## Sheets that contain iodine: layer spacing, energy above the bulk, effective electron mass and minimum direct gap

This screening covers 11 sheets that contain iodine. For each crystal, the layer spacing, energy above the bulk, effective electron mass and minimum direct gap were computed at the PBE+D3(BJ) level using GPAW.

| crystal | form | layer spacing (Å) | energy above the bulk (J/m²) | electron mass (mₑ) | minimum direct gap (eV) |
|---|---|---|---|---|---|
| AuI | 2 layers | 6.997 | 0.334 | 0.744 | 1.75 |
| ZrPI | 2 layers | 6.323 | 0.573 | 0.573 | 0.81 |
| BiTeI | 4 layers | 6.874 | 0.347 | 0.522 | 0.56 |
| MgI2 | 3 layers | 6.841 | 0.224 | 0.401 | 3.92 |
| SrIF | 2 layers | 8.922 | 0.287 | 0.363 | 4.50 |
| SbI3 | 2 layers | 6.867 | 0.221 | 0.349 | 2.13 |
| Ga2Te2ICl | 3 layers | 7.738 | 0.256 | 0.307 | 1.58 |
| HgI2 | 3 layers | 6.224 | 0.236 | 0.236 | 1.37 |
| Sb2IBrO2 | 2 layers | 8.669 | 0.320 | 0.225 | 1.72 |
| CuI | 5 layers | 6.277 | 0.370 | 0.214 | 1.59 |
| Zn2PI | 3 layers | 7.109 | 0.336 | 0.176 | 0.98 |

No clear trend links the effective electron mass to the minimum direct gap here. The effective electron mass of AuI is the largest in this set, at 0.744 mₑ. At the other end, Zn2PI has an effective electron mass of 0.176 mₑ.